### Crystals that contain sulfur: calculated elastic constant C12 and formation energy

We calculated the elastic constant C12 and formation energy of 11 crystals that contain sulfur at the MACE-MPA-0 level with MACE 0.3.16. The values are listed in the table below.

| crystal | C12 (GPa) | formation energy (eV/atom) |
|---|---|---|
| Zn6TeSe3S2 (P3m1) | 43.4 | −0.683 |
| ScRhS (half-Heusler) | 120.5 | −0.899 |
| Pb4Te2SeS (P4/mmm) | 38.7 | −0.440 |
| ZrSnS4 (P-4m2) | 111.9 | −0.727 |
| Sr4SeS3 (Pm-3m) | 18.1 | −2.123 |
| ScAuS2 (R-3m) | 36.3 | −1.218 |
| SnPbSeS (R3m) | 29.1 | −0.485 |
| Hg6TeSe2S3 (P3m1) | 31.0 | −0.154 |
| AlInS3 (R-3c) | 91.0 | −0.667 |
| CdZnS2 (P3m1) | 44.7 | −0.701 |
| Zn5TeSe2S2 (R3m) | 40.3 | −0.674 |

We find no consistent trend linking the elastic constant C12 to the formation energy among the entries listed. Although the formation energy is nearly identical for AlInS3 (−0.667 eV/atom) and Zn5TeSe2S2 (−0.674 eV/atom), their elastic constants C12 differ markedly, at 91.0 GPa and 40.3 GPa. The formation energy ranges from −2.123 eV/atom for Sr4SeS3 to −0.154 eV/atom for Hg6TeSe2S3.

No conclusion about the synthesis of these crystals can be drawn from calculations of this type, and some of the structures exist only on paper.